## Films that contain nitrogen compared by ionisation energy, electron affinity and minimum direct gap

The ionisation energy, electron affinity and minimum direct gap of 10 films that contain nitrogen were calculated with rSCAN, using VASP, and are collected in the table. Structural relaxation had been carried out beforehand with r2SCAN.

| crystal | crystal structure | film | ionisation energy (eV) | electron affinity (eV) | minimum direct gap (eV) |
|---|---|---|---|---|---|
| InN(10-10) | wurtzite | 12.4 Å | 5.318 | 5.0 | 0.35 |
| Si2GeN4(010) | P2_1/m | 7.4 Å | 6.081 | 4.8 | 1.32 |
| B2PN(11-20) | R3m | 8.6 Å | 5.072 | 4.5 | 1.35 |
| Li4HN(001) | I4_1/a | 7.4 Å | 2.543 | 1.4 | 1.35 |
| Ca2BrN(11-20) | R-3m | 3.7 Å | 3.080 | 1.7 | 1.35 |
| ScAlN2(11-20) | R3m | 9.8 Å | 4.400 | 2.1 | 2.35 |
| GaAlN2(11-20) | P3m1 | 7.9 Å | 5.932 | 3.4 | 2.51 |
| GaB2N3(100) | Imm2 | 5.4 Å | 6.099 | 3.4 | 3.01 |
| AlBN2(11-20) | R3m | 8.5 Å | 5.281 | 2.3 | 3.02 |
| AlN(10-10) | wurtzite | 16.2 Å | 5.879 | 2.7 | 3.35 |

- The extremes of ionisation energy are GaB2N3(100) with 6.099 eV and Li4HN(001) with 2.543 eV.
- Where the electron affinity is larger, the ionisation energy is mostly higher too.
- InN(10-10) and GaB2N3(100) go against this: InN(10-10) has the larger electron affinity (5.0 eV against 3.4 eV), yet its ionisation energy is lower (5.318 eV against 6.099 eV).